Films that contain chlorine: calculated ionisation energy and electron affinity

We calculate the ionisation energy and electron affinity of 15 films that contain chlorine with HSE06 in VASP 6.6.1, and the table below gives the results. We relax the crystal structures with PBEsol before these calculations.

```
crystal           crystal structure                     film  ionisation energy (eV)  electron affinity (eV)
Cu2Ag3Cl5(110)                    –  10 Å, Cu at the surface                    6.87                     4.7
Cs2SnBrCl5(100)                I4mm                   14.8 Å                    7.93                     4.3
CuAgCl2(001)                      –  11 Å, Cu at the surface                    6.51                     4.1
Mg2AsCl(11-20)                  R3m                    8.7 Å                    5.71                     4.1
Cs2TiBr2Cl4(110)               Imm2                   18.0 Å                    6.90                     4.0
Cs2GeCl6(111)                 Fm-3m                   17.7 Å                    7.54                     3.9
Cu2AgCl3(100)                 I-4m2                    5.7 Å                    6.22                     3.5
InAuCl2(001)                      –   9 Å, Au at the surface                    6.90                     3.3
LiCuBrCl(11-20)                P3m1                    7.8 Å                    6.51                     2.4
Sr2Ca2H7Cl(010)                   –  14 Å, Cl at the surface                    6.10                     1.9
Tl2BrCl(11-20)                 R-3m                    4.5 Å                    6.38                     1.9
Sr2Cl3F(010)                      –   13 Å, F at the surface                    7.50                     1.2
CsRbCl2(001)                      –  14 Å, Rb at the surface                    6.99                     1.1
CsCl(110)                 rock salt                    9.8 Å                    6.46                     1.0
KCl(001)                  rock salt                   12.5 Å                    7.22                     1.0
```

Of all entries, Cs2SnBrCl5(100) shows the highest ionisation energy (7.93 eV) and Mg2AsCl(11-20) the lowest ionisation energy (5.71 eV). We find no clear link between ionisation energy and electron affinity here.